Hydrogen interstitials: defect formation energy and density of states near the Fermi level

The table below gives the defect formation energy and density of states near the Fermi level of 9 hydrogen interstitials, calculated with r2SCAN+D3(BJ) in VASP 6.6.1.

| crystal | crystal structure | defect | defect formation energy (eV) | DOS within 0.4 eV of the Fermi level (states/eV per atom) |
|---|---|---|---|---|
| PtTe2 | CdI2 type | H interstitial, cell of 28 atoms | 0.9 | 0.353 |
| W3MoTe4S4 | Pm | H interstitial, cell of 25 atoms | 0.9 | 0.256 |
| TaSnS4 | P-3m1 | H interstitial, cell of 25 atoms | 0.8 | 0.241 |
| TiTe2 | CdI2 type | H interstitial, cell of 28 atoms | 0.8 | 0.406 |
| NiTeSe | P3m1 | H interstitial, cell of 28 atoms | 0.8 | 0.442 |
| ZrTeSe | P3m1 | H interstitial, cell of 28 atoms | 0.7 | 0.152 |
| MoTe2 | P2_1/m | H interstitial, cell of 25 atoms | 0.6 | 0.325 |
| NbWMo2S8 | Pmm2 | H interstitial, cell of 25 atoms | −0.2 | 0.183 |
| NbSeS | Pm | H interstitial, cell of 37 atoms | −0.6 | 0.518 |

Knowing the density of states near the Fermi level of a crystal here tells you little about its defect formation energy. The mean defect formation energy is 0.8 eV for the 6 crystals that contain tellurium and 0.0 eV for all the others.

For the defects, two conventions apply: they are neutral, and their energies are for exchange of atoms with the pure elements.